**Results for crystals with the zinc-blende structure: transverse speed of sound, elastic constant C44 and volume per atom**

For 12 crystals with the zinc-blende structure, the transverse speed of sound, elastic constant C44 and volume per atom were calculated in SIESTA with WC, and the table collects the results.

\begin{tabular}{lrrr}
\hline
crystal & transverse speed of sound (km/s) & C44 (GPa) & volume per atom (Å³) \\
\hline
InSb & 1.92 & 27 & 35.23 \\
CdTe & 1.50 & 18 & 34.40 \\
HgSe & 1.17 & 17 & 29.84 \\
ZnTe & 2.02 & 30 & 28.80 \\
CdSe & 1.62 & 21 & 27.86 \\
InP & 2.60 & 43 & 25.89 \\
AlAs & 3.29 & 51 & 23.29 \\
GaAs & 2.84 & 53 & 23.22 \\
AlP & 4.43 & 59 & 20.75 \\
GaP & 3.63 & 68 & 20.51 \\
InN & 2.66 & 74 & 15.89 \\
BAs & 4.81 & 136 & 13.92 \\
\hline
\end{tabular}

Crystals with a higher elastic constant C44 mostly had a higher transverse speed of sound as well. This did not hold for InN and AlAs. InN had a higher elastic constant C44 (74 GPa, against 51 GPa for AlAs), and yet its transverse speed of sound was lower: 2.66 km/s against 3.29 km/s. Along BAs 4.81 km/s, AlAs 3.29 km/s, GaAs 2.84 km/s, with one element stepping down its group, each step lowered the transverse speed of sound. Taken as a group, the 3 crystals that contain arsenic averaged 3.65 km/s in transverse speed of sound, the remaining ones 2.39 km/s.